Calculated density, volume per atom and minimum direct gap of crystals that contain phosphorus

In the table, 18 crystals that contain phosphorus are given with their density, volume per atom and minimum direct gap, which were obtained from LDA calculations in CP2K. The mean atomic mass is not a calculated result but follows from the formula.

```
crystal      structure  density (g/cm³)  volume per atom (Å³)  mean atomic mass (u)  minimum direct gap (eV)
MgSiP2          Pna2_1             2.32                20.499                 28.58                      1.9
Al6AsP5          P-4m2             2.66                20.371                 32.64                      1.4
B4P3N            P-43m             3.17                 9.826                 18.77                      0.6
B5P3N2             R3m             3.19                 9.112                 17.50                      1.4
Al4As3P           Amm2             3.48                21.719                 45.46                      1.4
Al2Ga2AsP3        P3m1             3.67                20.421                 45.16                      1.3
GaBP2            P-4m2             3.89                15.196                 35.62                      0.6
Al4GaSb3P2         R3m             4.06                24.735                 60.49                      0.3
Al2Ga2As3P         R3m             4.30                21.667                 56.14                      1.1
AlGa2InAsP3         Cm             4.32                21.567                 56.14                      1.3
Ga3In2P5           R3m             4.53                21.750                 59.37                      0.7
GaBAsP             R3m             4.71                16.417                 46.61                      1.3
GaIn3P4           Amm2             4.74                23.560                 67.26                      0.5
Cd2Ge2AsP3          C2             5.03                22.212                 67.24                      0.6
In5AsP4           Imm2             5.05                25.418                 77.29                      0.3
B3SbAsP           P3m1             5.15                13.978                 43.35                      1.7
In3AsP2             Cm             5.17                25.760                 80.22                      0.2
Ga2InAs2P        I-4m2             5.23                23.024                 72.51                      0.3
```

When the crystals are compared by density, those with the higher values are mostly found to have a higher mean atomic mass too. An exception is found for B3SbAsP and Al4GaSb3P2: the density of B3SbAsP is higher (5.15 g/cm³ against 4.06 g/cm³), yet its mean atomic mass is lower (43.35 u against 60.49 u). The lower density of Al4GaSb3P2 compared with B3SbAsP comes from the room its atoms take up: 24.735 Å³ per atom, against 13.978 Å³. Its atoms are heavier, but density is the mean atomic mass over the volume per atom, and here the difference in volume dominates. Although the density is nearly the same for B3SbAsP (5.15 g/cm³) and Ga2InAs2P (5.23 g/cm³), their mean atomic mass is not: 43.35 u for B3SbAsP, 72.51 u for Ga2InAs2P. Of all crystals in the table, MgSiP2 has the lowest density (2.32 g/cm³) and Ga2InAs2P the highest (5.23 g/cm³). A mean density of 4.84 g/cm³ is found for the 6 crystals that contain indium, compared with 3.80 g/cm³ for the rest. Volumes calculated with LDA are usually slightly smaller than measured, which makes the densities slightly too high.